Gathered in the table are 19 crystals that contain tantalum, together with their formation energies as calculated with VASP using PBE+D3(BJ). Unlike the other entries, the mean atomic mass is taken from the formula rather than from the calculations.

```
crystal            mean atomic mass (u)  formation energy (eV/atom)
Ta2Re2Te3S5 (Cm)                 106.45                     -0.6443
TaNbWSe2S4 (Cm)                   82.65                     -0.9767
TaNbS4 (P2/m)                     67.02                     -1.1493
Ta3WSe8 (Imm2)                   113.20                     -0.7318
TaW3Te4Se4 (Pmm2)                129.90                     -0.3636
TaNb5Se3O9 (P31m)                 57.02                     -1.8243
Ta2CuP3F3 (Cm)                    63.93                     -1.0293
TaMoTe2Se2 (P3m1)                115.01                     -0.4872
Ta2Nb2Se7S (Cm)                   94.38                     -0.8429
TaSnS4 (P2/m)                     71.32                     -0.7854
TaW3Te2Se6 (Pmm2)                121.79                     -0.4723
TaTe2 (C2/m)                     145.38                     -0.3621
Ta2Pt2Se7S (Pm)                  111.41                     -0.5407
Ta2Mo2SeS7 (P3m1)                 71.43                     -1.0161
Ta5NbSe3O9 (P31m)                 76.59                     -1.8230
Ta2AsPS6 (Cm)                     66.02                     -0.5308
TaNbW2S8 (Pmm2)                   74.83                     -1.0427
TaVSe4 (P-6m2)                    91.30                     -0.7370
Ta2Te3S (P3m1)                   129.46                     -0.4946
```

The data suggest that the mean atomic mass is generally higher in crystals whose formation energy is higher. One departure from the trend concerns Ta2AsPS6 and TaNbWSe2S4. Although the formation energy of Ta2AsPS6 is higher, at -0.5308 eV/atom compared with -0.9767 eV/atom, its mean atomic mass is lower, 66.02 u against 82.65 u. A similar formation energy does not guarantee a similar mean atomic mass: Ta2Pt2Se7S and Ta2AsPS6, with -0.5407 eV/atom and -0.5308 eV/atom, have mean atomic masses of 111.41 u and 66.02 u.

Whether all of these crystals can be made is not something calculations of this kind can settle, and some of them exist only on paper.